For 10 crystals of two elements we calculated the Fermi velocity and volume per atom with r2SCAN+SOC, running VASP, and the results are summarised below. The mean atomic mass column is derived from the formula and is not a result of the runs.

```
crystal   structure  mean atomic mass (u)  mean Fermi velocity (×10⁵ m/s)  volume per atom (Å³)
Au3Pt    Cu3Au type                 196.5                             6.9                16.859
AlRh      CsCl type                  64.9                             5.8                13.210
NbS       NiAs type                  62.5                             5.4                15.815
NbSe      NiAs type                  85.9                             4.9                18.031
GaRh      CsCl type                  86.3                             4.9                13.575
NbTe      NiAs type                 110.3                             4.5                21.831
InRh      CsCl type                 108.9                             4.1                16.536
PtRh3    Cu3Au type                 126.0                             4.0                14.156
MgSc      CsCl type                  34.6                             3.8                23.288
Pd3Pt    Cu3Au type                 128.6                             2.6                15.034
```

In this table there is no clear relation between Fermi velocity and volume per atom. The 4 crystals that contain rhodium have a mean volume per atom of 14.369 Å³, against 18.476 Å³ for the rest. The largest volume per atom belongs to MgSc (23.288 Å³), the smallest volume per atom to AlRh (13.210 Å³).